Crystals of space group Immm that contain carbon: lattice parameter a and lattice parameter b

Here you will find 16 crystals of space group Immm that contain carbon with their lattice parameter a and lattice parameter b, each value calculated using PET-MAD-S 1.6 as implemented in UPET.

```
crystal,a (Å),b (Å)
Hf3CN2,3.23,4.5636
ZrNb2C3,3.21,4.5530
Zr2NbCN2,3.24,4.5298
Ti4VCN4,3.00,4.2211
TiTa2C3,3.12,4.4191
Hf2Ta3C5,3.21,4.5207
Zr3Hf2C2N3,3.26,4.6084
Sc3CoC4,3.43,4.3085
LiC,3.61,4.8550
Ta3Mo2C5,3.14,4.4266
Ti3CN2,3.02,4.2745
Ta2VC3,3.09,4.3857
ZrHf2C3,3.30,4.6668
Zr2NbC3,3.27,4.6266
Zr3CN2,3.27,4.6296
HfTa2C3,3.19,4.5125
```

The lattice parameter b mostly follows the lattice parameter a. Crystals whose lattice parameter a is larger generally show a larger lattice parameter b. Sc3CoC4 runs against this trend. Its lattice parameter a is larger than that of ZrNb2C3 (3.43 Å against 3.21 Å), yet its lattice parameter b is smaller (4.3085 Å against 4.5530 Å).

Of all entries, LiC has the largest lattice parameter a (3.61 Å) and Ti4VCN4 has the smallest lattice parameter a (3.00 Å). The series Ti3CN2 3.02 Å, Zr3CN2 3.27 Å, Hf3CN2 3.23 Å replaces one element by the next one down its group each time. The lattice parameter a does not change in one direction throughout.